In the table, 9 films with (010) faces that contain antimony are given with their minimum direct gap and ionisation energy, which were obtained from HSE06 calculations in VASP. All structures had been relaxed beforehand, with PBE.

\begin{tabular}{lrrrr}
\hline
crystal & crystal structure & film & minimum direct gap (eV) & ionisation energy (eV) \\
\hline
AlGa2SbAs2(010) & Cm & 4.2 Å & 2.282 & 5.65 \\
Al4SbAsP2(010) & Cm & 8.1 Å & 2.003 & 5.80 \\
CuSbS2(010) & Pnma & 9.6 Å & 1.863 & 5.73 \\
Al3SbAsP(010) & Imm2 & 8.2 Å & 1.811 & 5.41 \\
Ga3SbP2(010) & Imm2 & 12.2 Å & 1.435 & 4.93 \\
AlGaIn2Sb4(010) & Cm & 11.4 Å & 1.177 & 5.02 \\
Al5SbAs3P(010) & Imm2 & 6.1 Å & 0.881 & 5.34 \\
GaIn2Sb3(010) & Imm2 & 13.8 Å & 0.855 & 4.81 \\
Ga2InSb3(010) & Imm2 & 20.2 Å & 0.841 & 4.83 \\
\hline
\end{tabular}

The largest minimum direct gap in the table is found for AlGa2SbAs2(010) (2.282 eV), the smallest for Ga2InSb3(010) (0.841 eV). In general, the ionisation energy is higher where the minimum direct gap is larger.

This does not hold for every pair. Ga3SbP2(010) has a larger minimum direct gap than Al5SbAs3P(010) (1.435 eV against 0.881 eV), but a lower ionisation energy (4.93 eV against 5.34 eV). The mean minimum direct gap is 0.958 eV for the 3 crystals that contain indium and 1.712 eV for all others.